Each of the 10 point defects in crystals that contain vanadium in the table has its distance to the site's neighbours, substitution energy and change in volume per atom from a calculation with PET-OMAD-S, run in UPET.

\begin{tabular}{lrrrrr}
\hline
crystal & crystal structure & defect & mean distance to neighbours (Å) & substitution energy (eV) & change in volume (\%) \\
\hline
ZrHfV4 & F-43m & Na-doped, cell of 24 atoms & 3.120 & 2.8 & 1.23 \\
V3Pd & Pm-3n & Ag-doped, cell of 32 atoms & 2.679 & 1.7 & 0.41 \\
V6OsGe & Pm-3 & Ga-doped, cell of 32 atoms & 2.659 & 0.6 & 0.12 \\
Hf2V2SiGe & P4mm & Zr-doped, cell of 24 atoms & 2.677 & 0.4 & 2.65 \\
V5SiB2 & I4/mcm & Nb-doped, cell of 32 atoms & 2.312 & 0.3 & 1.47 \\
TaVC & P-3m1 & Zr-doped, cell of 24 atoms & 2.211 & 0.2 & 2.89 \\
VZn3 & Cu3Au type & Ga-doped, cell of 32 atoms & 2.670 & -0.6 & 0.17 \\
V6GaSi & Pm-3 & Ge-doped, cell of 32 atoms & 2.620 & -0.8 & -0.14 \\
TaNbVC3 & P3m1 & Zr-doped, cell of 24 atoms & 2.256 & -0.8 & 1.15 \\
ZrVC2 & P4/mmm & N-doped, cell of 32 atoms & 2.286 & -2.0 & 0.12 \\
\hline
\end{tabular}

There is a tendency for the distance to the site's neighbours to be larger in crystals whose substitution energy is higher. Zr-doped TaVC and Ge-doped V6GaSi go against the tendency. With 0.2 eV against −0.8 eV, the substitution energy of Zr-doped TaVC is higher, while its distance to the site's neighbours, 2.211 Å, is smaller than that of Ge-doped V6GaSi, 2.620 Å. Na-doped ZrHfV4 has the largest distance to the site's neighbours in the table, 3.120 Å, and Zr-doped TaVC has the smallest, at 2.211 Å. The defects are neutral, and their energies refer to atoms exchanged with the pure elements.